**Calculated densities of crystals that contain platinum**

This table brings together 7 crystals that contain platinum and reports their densities, which we compute with PBEsol in GPAW 26.7.0. We derive the mean atomic mass from the formula rather than from the calculations.

| crystal | structure | density (g/cm³) | mean atomic mass (u) |
|---|---|---|---|
| CsPt2Te3 | R-3m | 7.73 | 151 |
| Al2PtRu | P4/mmm | 10.69 | 88 |
| ZrPtSn | half-Heusler | 10.60 | 135 |
| PtIr9 | P-6m2 | 22.50 | 193 |
| Fe2CoPt | Pmmm | 12.38 | 91 |
| Cu3Pt | Fm-3m | 12.85 | 96 |
| Pd2Pt2Si3Ge | Pm | 10.46 | 95 |

The mean atomic mass varies from crystal to crystal without any evident link to the density. Al2PtRu and ZrPtSn have nearly the same density, 10.69 g/cm³ and 10.60 g/cm³, but their mean atomic mass differs clearly: 88 u against 135 u.